In this section we look at 11 crystals that contain phosphorus, whose density and mean nearest-neighbour distance were calculated with PET-MAD-S 1.6 in UPET and are given in the table below. Only the mean atomic mass stands apart from the calculated values, because it is determined by the formula.

```
crystal            mean atomic mass (u)  density (g/cm³)  mean nearest-neighbour distance (Å)
SiGe2P4 (P2_1/m)                   42.5             3.07                                 2.28
Al2Ga2AsP3 (Fmm2)                  45.2             3.57                                 2.38
Al4SbAsP2 (Pm)                     45.8             3.27                                 2.43
Li2AsPSe4 (P1)                     54.5             4.05                                 2.41
Ga3InP4 (Cm)                       56.0             4.32                                 2.38
Ca2PI (R-3m)                       59.5             3.31                                 2.99
YZn3As2P (P-6m2)                   66.6             4.28                                 2.40
Ga4As3P (P3m1)                     66.8             5.01                                 2.42
CdSnP2 (P3m1)                      73.3             4.72                                 2.51
HfNbP2 (P-3m1)                     83.3             8.09                                 2.54
Zn3BiAs2P (P-6m2)                  83.7             5.26                                 2.47
```

On the whole, crystals with a larger mean nearest-neighbour distance also tend to have a higher mean atomic mass, although the trend is not without exceptions. Al4SbAsP2 is one case that doesn't fit. Its mean nearest-neighbour distance of 2.43 Å is larger than the 2.40 Å of YZn3As2P. Its mean atomic mass of 45.8 u is lower than the 66.6 u of YZn3As2P. The mean nearest-neighbour distance is largest for Ca2PI, where it reaches 2.99 Å, and smallest for SiGe2P4, where it comes to 2.28 Å.